Calculated formation energies for crystals that contain silicon

PBEsol calculations in Quantum ESPRESSO supply the formation energies for the 8 crystals that contain silicon of this table. The column of mean atomic mass is taken from the formula of each crystal.

```
crystal      structure  mean atomic mass (u)  formation energy (eV/atom)
HfSi3C4            R3m                 38.85                     -0.1040
SiGe3Sn2N8        C2/m                 42.53                     -0.1342
Co2Ni2SiGe3         Pm                 60.15                     -0.3895
MgCrSi              C2                 34.80                      0.0880
Ti3NiSi4            Pm                 39.33                     -0.6273
YIr2Si2         I4/mmm                105.90                     -1.1259
Si7C3            I-4m2                 23.26                      0.7416
ZrW3Si4Ge           Cm                 91.97                     -0.1829
```

Where the mean atomic mass is higher, the formation energy is usually lower. ZrW3Si4Ge runs against this: its mean atomic mass is higher than that of Ti3NiSi4 (91.97 u against 39.33 u), yet its formation energy is higher (-0.1829 eV/atom against -0.6273 eV/atom). The formation energy ranges from -1.1259 eV/atom for YIr2Si2 to 0.7416 eV/atom for Si7C3.